The following table reports calculated volume per atom, elastic constant C12 and maximum zone-centre phonon frequency without LO shift for 8 crystals that contain indium. The calculations were made with PET-OMat-S, and UPET 0.3.1 was used throughout.

```
crystal   structure  volume per atom (Å³)  C12 (GPa)  max. phonon at Γ, no LO shift (cm⁻¹)
LiInTe2        P3m1                  30.7       35.2                                   296
Al2In3P5      I-4m2                  24.0       28.0                                   418
Ga4In3P7        R3m                  23.2       39.6                                   361
InCuPtPb      F-43m                  19.7       83.4                                   110
ThIn4C4        I4/m                  16.6      108.2                                   527
K2InCoF6      Fm-3m                  16.3       31.2                                   413
Ga3InN4        P3m1                  12.8       89.3                                   682
LiInB2C2      P-3m1                  10.1      142.0                                   944
```

Taken as a whole, the table shows a smaller volume per atom for crystals whose maximum zone-centre phonon frequency without LO shift is higher. An exception is found in Al2In3P5 and InCuPtPb. The maximum zone-centre phonon frequency without LO shift of Al2In3P5 is higher (418 cm⁻¹ against 110 cm⁻¹), but its volume per atom, at 24.0 Å³, is larger than that of InCuPtPb, at 19.7 Å³. Of the crystals in the table, LiInB2C2 has the highest maximum zone-centre phonon frequency without LO shift, at 944 cm⁻¹, and InCuPtPb the lowest, at 110 cm⁻¹.